For 9 point defects in crystals that contain oxygen, the maximum gap near the Fermi level and maximum atomic spin moment were calculated with AM05, using SIESTA 5.4.2. The values are given in the table below.

```
crystal	crystal structure	defect	max. gap near the Fermi level (eV)	max. spin moment of an atom (μB)
K2PO3F	Pnma	K vacancy (7-fold site), cell of 27 atoms	5.0	0.110
Li6BrClO2	P4/mmm	Li vacancy (2-fold site), cell of 29 atoms	4.6	0.306
Ba3Nb2O8	R-3m	Hf-doped, cell of 26 atoms	4.4	0.262
SiO2	I-4m2	10% Bi	4.3	0.297
HfO2	P4_2/nmc	Ta-doped, −2% biaxial strain in the (001) plane, cell of 24 atoms	4.0	0.671
Li3CrO4	Pmn2_1	6.25% F	2.6	1.656
TiSiO4	P2	Ti vacancy (site 2 of 3), cell of 35 atoms	2.0	0.481
SnO2	I-42d	Sn vacancy, cell of 23 atoms	1.0	1.022
ZnO	zinc blende	Pd-doped, cell of 32 atoms	0.4	1.152
```

As a rule, the crystals with the larger maximum atomic spin moment are those with the smaller maximum gap near the Fermi level. An exception is found in Li3CrO4 with 6.25% F and the Sn vacancy in SnO2: Li3CrO4 with 6.25% F has the larger maximum atomic spin moment of the two (1.656 μB against 1.022 μB), yet its maximum gap near the Fermi level is larger than that of the Sn vacancy in SnO2 (2.6 eV against 1.0 eV). Of the crystals listed, the K vacancy in K2PO3F has the largest maximum gap near the Fermi level, at 5.0 eV, and Pd-doped ZnO the smallest, at 0.4 eV.